**Maximum shift of a host atom and maximum gap near the Fermi level, computed for scandium vacancies**

So what's in the table: 14 scandium vacancies, with maximum shift of a host atom and maximum gap near the Fermi level for each, worked out using PBE in VASP 6.6.1.

| crystal | crystal structure | defect | max. shift of a host atom (Å) | max. gap near the Fermi level (eV) |
|---|---|---|---|---|
| ScAlN2 | P3m1 | Sc vacancy (site 4 of 4), cell of 47 atoms | 0.215 | 1.855 |
| Sc2AlN3 | Immm | Sc vacancy, cell of 29 atoms | 0.177 | 1.083 |
| Sc4Se3S3 | – | Sc vacancy (site 2 of 2), sheet, cell of 19 atoms | 1.825 | 1.320 |
| NaScO2 | R-3m | Sc vacancy, cell of 27 atoms | 0.226 | 4.160 |
| Sc2MnSe4 | spinel | Sc vacancy, cell of 27 atoms | 0.115 | 0.325 |
| Sc2AlBiO6 | R3 | Sc vacancy (site 1 of 2), cell of 39 atoms | 0.593 | 1.785 |
| ScPtSb | half-Heusler | Sc vacancy, cell of 23 atoms | 0.071 | 0.659 |
| ScInS3 | P6_3/mmc | Sc vacancy, cell of 29 atoms | 0.130 | 0.707 |
| Sc6InN7 | Immm | Sc vacancy (site 3 of 3), cell of 27 atoms | 0.162 | 0.971 |
| ScAlCu2O4 | P-3m1 | Sc vacancy, cell of 31 atoms | 0.142 | 1.535 |
| YSc5N6 | C2/m | Sc vacancy (site 1 of 3), cell of 23 atoms | 0.197 | 0.598 |
| Sc6AlInN8 | Pmmm | Sc vacancy (site 3 of 3), cell of 31 atoms | 0.160 | 0.753 |
| Sc3AlInN5 | Imm2 | Sc vacancy (site 3 of 3), cell of 29 atoms | 0.319 | 1.644 |
| ScCuS2 | P3m1 | Sc vacancy, cell of 35 atoms | 0.089 | 1.067 |

- There's a general trend here: the larger the maximum shift of a host atom, the larger the maximum gap near the Fermi level, more or less.
- One exception is the Sc vacancy in YSc5N6 against the Sc vacancy in ScCuS2: the Sc vacancy in YSc5N6 has the larger maximum shift of a host atom (0.197 Å versus 0.089 Å), but its maximum gap near the Fermi level is smaller, 0.598 eV versus 1.067 eV.
- Of all the crystals listed, the Sc vacancy in NaScO2 comes out with the largest maximum gap near the Fermi level, 4.160 eV, while the Sc vacancy in Sc2MnSe4 has the smallest, 0.325 eV.